## Films that contain rhodium and their calculated maximum atomic spin moment and mean nearest-neighbour distance

These 13 films that contain rhodium are listed with their maximum atomic spin moment and mean nearest-neighbour distance, which we calculated with PBE in VASP 6.6.1.

| crystal | crystal structure | film | max. spin moment of an atom (μB) | mean nearest-neighbour distance (Å) |
|---|---|---|---|---|
| FeRh(110) | CsCl type | 8.5 Å | 3.212 | 2.5607 |
| Mg2Fe3Rh5(110) | – | 11 Å, Mg at the surface | 3.205 | 2.5417 |
| In2Fe3Rh5(110) | – | 11 Å, In at the surface | 3.202 | 2.5747 |
| AlFeRh2(110) | – | 8 Å, Fe at the surface | 3.191 | 2.5544 |
| Zr2Fe3Rh5(110) | – | 11 Å, Zr at the surface | 3.117 | 2.5994 |
| FeRh2Sb(100) | I4/mmm | 8.1 Å | 3.083 | 2.6423 |
| Fe2CoRh(001) | Cmcm | 6.2 Å | 3.057 | 2.4671 |
| CoRh(111) | – | 8 Å, Rh at the surface | 1.830 | 2.4956 |
| Co3Ni2RhIr2(100) | – | 10 Å, Rh at the surface | 1.794 | 2.5001 |
| Co2Rh3Re5(110) | – | 10 Å, Co at the surface | 0.886 | 2.5576 |
| CoRhAs(010) | Pnma | 5.7 Å | 0.852 | 2.3788 |
| Ni2Rh3(100) | C2/m | 3.8 Å | 0.839 | 2.5187 |
| Pd3Pt5Rh2(101) | – | 11 Å, Rh at the surface | 0.746 | 2.7501 |

The maximum atomic spin moment spans from Pd3Pt5Rh2(101), at 0.746 μB, to FeRh(110), at 3.212 μB. Plot mean nearest-neighbour distance against maximum atomic spin moment for this set and you get a scatter without an obvious trend. Split the table: the 7 crystals that contain iron average 3.152 μB in maximum atomic spin moment, the remaining ones 1.158 μB.